Crystals of space group Cm: volume per atom and bulk modulus

The table covers 18 crystals of space group Cm. Their volume per atom and bulk modulus were obtained from calculations with MACE-MPA-0 in MACE.

```
crystal,volume per atom (Å³),bulk modulus (GPa)
Zr2NbCN2,12.9,234.0
TiMoH,11.6,186.1
ZnAlGa3CdO8,11.1,172.9
TaNb3As6P2,17.6,149.6
Al6AsPN4,13.5,142.9
Al2Cd3SnO8,12.7,141.4
Ga2Cd3SnO8,13.4,131.1
Nb3Si4Ge2C5,12.7,125.6
Mg2ZnCd2CuO6,13.6,103.3
Y2SiSnO7,14.8,97.9
AlGa3P2N2,15.7,86.5
Li3Al2GaO6,10.7,85.2
AlIn5P6,25.6,73.1
In5Sb2P3,30.0,53.0
GaIn4Sb4N,29.6,47.3
Mg3Hg3Se4S2,27.8,45.6
Mg3Cd3Se4S2,27.4,45.1
Zr2V2SeS7,21.3,36.7
```

Zr2NbCN2 marks the upper end of the bulk modulus range with 234.0 GPa, and Zr2V2SeS7 the lower end with 36.7 GPa. Across the table, the volume per atom largely falls as the bulk modulus rises.

The trend does not hold for TaNb3As6P2 compared with Li3Al2GaO6. With a bulk modulus of 149.6 GPa against 85.2 GPa, TaNb3As6P2 still has the larger volume per atom, 17.6 Å³ against 10.7 Å³. Crystals that contain selenium, 3 in total, average 42.5 GPa in bulk modulus. The remaining crystals average 122.0 GPa.